Calculated formation energy and minimum direct gap of crystals that contain magnesium

We calculated the formation energy and minimum direct gap of 8 crystals that contain magnesium with r2SCAN, using GPAW, and list them in the following table. The mean atomic mass is not a calculated result but follows from the chemical formula.

| crystal | structure | formation energy (eV/atom) | minimum direct gap (eV) | mean atomic mass (u) |
|---|---|---|---|---|
| MgSiO3 | R-3 | -2.910 | 7.14 | 20.08 |
| Mg2VInO6 | Cc | -2.419 | 2.46 | 31.04 |
| MgZnO2 | Pm | -2.227 | 2.51 | 30.42 |
| Mg2CdWO6 | Imm2 | -2.167 | 2.19 | 44.09 |
| Mg2ZnCd3O6 | P2/m | -1.737 | 1.32 | 45.60 |
| CaMgNCl | I-4m2 | -1.317 | 1.98 | 28.46 |
| MgPbSeS | P-6m2 | -1.027 | 1.42 | 85.63 |
| Mg2Ge | antifluorite | -0.342 | 1.66 | 40.41 |

The minimum direct gap is usually smaller where the formation energy is higher. The trend does not hold for Mg2Ge and Mg2ZnCd3O6, among others: Mg2Ge has the higher formation energy of the two (-0.342 eV/atom against -1.737 eV/atom) but a larger minimum direct gap (1.66 eV against 1.32 eV).